# Table of defect formation energy and maximum shift of a host atom for point defects in crystals that contain nitrogen

Calculations with PET-MAD-S 1.6, performed in UPET, yield the defect formation energy and maximum shift of a host atom of the 9 point defects in crystals that contain nitrogen listed below.

```
crystal   crystal structure                                                                                               defect  defect formation energy (eV)  max. shift of a host atom (Å)
AlGaAsN                P3m1                                                    Al-on-Ga antisite (4-fold site), cell of 32 atoms                         -1.54                          0.063
YSc2N3                 P2/m                                                                     F interstitial, cell of 25 atoms                         -1.39                          1.726
ZrHf2C2N               P3m1  Zr-on-Hf antisite (next to 3 C and 3 N), +2.4% biaxial strain in the (0001) plane, cell of 24 atoms                          0.01                          0.024
AlInSbN                 R3m                                                                  Al-on-Sb antisite, cell of 28 atoms                          1.02                          0.603
WMoN2                 P-6m2                                                           N vacancy (next to 6 Mo), cell of 31 atoms                          1.10                          0.089
TiNbCN                  R3m                                                                          N vacancy, cell of 27 atoms                          2.09                          0.087
Sc3GaN4              P4/mmm                                                  N vacancy (next to 4 Ga and 2 Sc), cell of 31 atoms                          2.22                          0.469
ZrHf3N4              P4/mmm                                                  N vacancy (next to 5 Hf and 1 Zr), cell of 31 atoms                          3.25                          0.039
ZrNbN2                P-6m2                                                                     B interstitial, cell of 37 atoms                          4.07                          1.481
```

Within this table, the defect formation energy and the maximum shift of a host atom show no clear relation.

Each defect is neutral, and its energy is computed for atoms exchanged with the pure elements.